Calculated data: electron affinity and band gap of 7 sheets that contain selenium. Method: PBE+D3(BJ). Program: GPAW.

| crystal | form | electron affinity (eV) | band gap (eV) |
|---|---|---|---|
| ZnSe | single layer | 3.5 | 2.373 |
| WSe2 | turned 180°, Se over Se | 3.6 | 1.472 |
| Ga5InSe6 | single layer | 3.9 | 1.913 |
| NbSe2Br2 | single layer | 4.1 | 1.062 |
| Bi2Sb4Te7Se2 | 2 layers | 4.4 | 0.386 |
| HfPt3Se8 | 2 layers | 4.7 | 0.298 |
| HfTiSe2S2 | single layer | 5.4 | 0.000 |

There is a tendency here. Crystals with a larger electron affinity usually have a smaller band gap. Ga5InSe6 goes against this: its electron affinity is larger than that of WSe2 (3.9 eV against 3.6 eV), yet its band gap is larger (1.913 eV against 1.472 eV).